**Volume per atom, maximum zone-centre phonon frequency without LO shift and minimum optical phonon frequency of crystals of three elements**

The table below contains 16 crystals of three elements. For each of them it gives the volume per atom, maximum zone-centre phonon frequency without LO shift and minimum optical phonon frequency, which were calculated with LDA using SIESTA.

| crystal | volume per atom (Å³) | max. phonon at Γ, no LO shift (cm⁻¹) | min. optical phonon at Γ (cm⁻¹) |
|---|---|---|---|
| YNbO4 (Cmmm) | 12.829 | 807 | -136 |
| Li5TaO5 (C2/m) | 9.353 | 761 | 118 |
| AlMoN2 (P-3m1) | 8.964 | 740 | 239 |
| MoSeO6 (P4/mmm) | 13.397 | 737 | -238 |
| Ti3AlN (Pm-3m) | 13.380 | 683 | 181 |
| MgSnO3 (R-3) | 11.172 | 631 | 154 |
| SrHfN2 (R-3m) | 13.658 | 622 | 102 |
| CdAgN (P-6m2) | 17.277 | 621 | 52 |
| SrCd3O4 (Pm-3m) | 13.473 | 474 | 100 |
| TaMoS4 (P-6m2) | 17.575 | 451 | 32 |
| Si2GeSn (R3m) | 23.929 | 390 | 61 |
| MnAlRu2 (Heusler) | 12.610 | 357 | 230 |
| LiSiPb (P6_3/mmc) | 20.452 | 325 | 45 |
| GeSn2Se6 (P-31m) | 24.130 | 254 | 48 |
| FeOs2Sn (Heusler) | 14.591 | 227 | 138 |
| TlCuSe2 (I-42d) | 25.071 | 226 | 41 |

Of all crystals in the table, YNbO4 has the highest maximum zone-centre phonon frequency without LO shift (807 cm⁻¹) and TlCuSe2 the lowest (226 cm⁻¹). There is a tendency, with some exceptions, for the volume per atom to be smaller in crystals where the maximum zone-centre phonon frequency without LO shift is higher.

SrHfN2 and MnAlRu2 go against this tendency. The maximum zone-centre phonon frequency without LO shift of SrHfN2 (622 cm⁻¹) is higher than that of MnAlRu2 (357 cm⁻¹), yet its volume per atom (13.658 Å³) is larger than the volume per atom of MnAlRu2 (12.610 Å³). Likewise, Si2GeSn has a higher maximum zone-centre phonon frequency without LO shift than FeOs2Sn (390 cm⁻¹ and 227 cm⁻¹), yet the volume per atom of Si2GeSn (23.929 Å³) is larger than the volume per atom of FeOs2Sn (14.591 Å³). For the 5 crystals in the table that contain oxygen, the maximum zone-centre phonon frequency without LO shift averages 682 cm⁻¹, while the remaining crystals average 445 cm⁻¹. The maximum zone-centre phonon frequency without LO shift hardly separates FeOs2Sn (227 cm⁻¹) from TlCuSe2 (226 cm⁻¹), whereas the volume per atom does: 14.591 Å³ for FeOs2Sn and 25.071 Å³ for TlCuSe2. In the phonon tables, a negative frequency is the usual way of writing an imaginary one. Such a value means that the structure is not stable in this form.